### Volume per atom and maximum zone-centre phonon frequency without LO shift for a set of crystals that contain cadmium

Listed are 16 crystals that contain cadmium and their volume per atom and maximum zone-centre phonon frequency without LO shift. The calculations used r2SCAN and were carried out in VASP. The mean atomic mass is given for reference. It is derived from the formula, not computed.

```
crystal                   mean atomic mass (u)  volume per atom (Å³)  max. phonon at Γ, no LO shift (cm⁻¹)
CdAu3 (Fm-3m)                           175.83                18.224                                   127
CdPt3 (Cu3Au type)                      174.41                16.128                                   189
CdAu (CsCl type)                        154.69                18.960                                   114
CdHg3Te3S (Pmm2)                        141.13                32.963                                   228
Cd4Te3Se (P3m1)                         113.93                33.640                                   183
Cd3HgTeSe3 (P3m1)                       112.79                30.570                                   186
Cd5Te3Se2 (I-4m2)                       110.28                32.623                                   180
CdPd2 (cubic Laves)                     108.42                17.202                                   309
KCdI3 (cubic perovskite)                106.44                41.995                                   115
CdAgAuSiSe4 (I-4)                        95.15                25.514                                   397
Cd4TeS3 (P-4m2)                          84.18                27.675                                   274
MgCdTeS (P3m1)                           74.09                29.073                                   348
MgCd (CsCl type)                         68.36                20.823                                   187
CdO (zinc blende)                        64.20                16.523                                   343
Cd3BN3 (P4/mmm)                          55.72                13.551                                  1701
Mg2CdO3 (I4/mmm)                         34.84                10.884                                   583
```

Cd3BN3 has the highest maximum zone-centre phonon frequency without LO shift in the table, 1701 cm⁻¹. The lowest maximum zone-centre phonon frequency without LO shift belongs to CdAu, at 114 cm⁻¹. Crystals with a higher mean atomic mass tend to have a lower maximum zone-centre phonon frequency without LO shift. Compare CdPt3 with KCdI3. With 174.41 u against 106.44 u, CdPt3 has the higher mean atomic mass. Its maximum zone-centre phonon frequency without LO shift, however, is higher, at 189 cm⁻¹ against 115 cm⁻¹.